### Band gap and effective electron mass of crystals that contain oxygen

For 8 crystals that contain oxygen, the band gap and effective electron mass below were calculated with RPBE in GPAW 26.7.0. Crystal structures come from a prior relaxation with PBE. The mean atomic mass is not a calculated result but follows from the formula.

```
crystal,band gap (eV),mean atomic mass (u),electron mass (mₑ)
Mg4NbAlO8 (I-4),3.67,25,4.92
NaLaSeO (R3m),2.26,64,0.49
HfWO5 (Pmn2_1),0.95,63,0.76
ZrHfPb2O6 (P4mm),2.28,78,0.33
TiGeO4 (Pmn2_1),1.62,31,0.58
NbCuO3 (R-3c),0.31,41,0.52
Mg2HfTiO6 (Pmm2),2.98,37,0.50
PbZrO3 (Amm2),2.75,69,0.36
```

The largest effective electron mass belongs to Mg4NbAlO8, the smallest to ZrHfPb2O6. Crystals with a higher mean atomic mass mostly have a smaller effective electron mass. One exception: HfWO5 has a higher mean atomic mass than Mg2HfTiO6 (63 u against 37 u), while its effective electron mass is larger (0.76 mₑ against 0.50 mₑ).

Calculations of this kind do not show whether all of these crystals can be made, and some exist only on paper.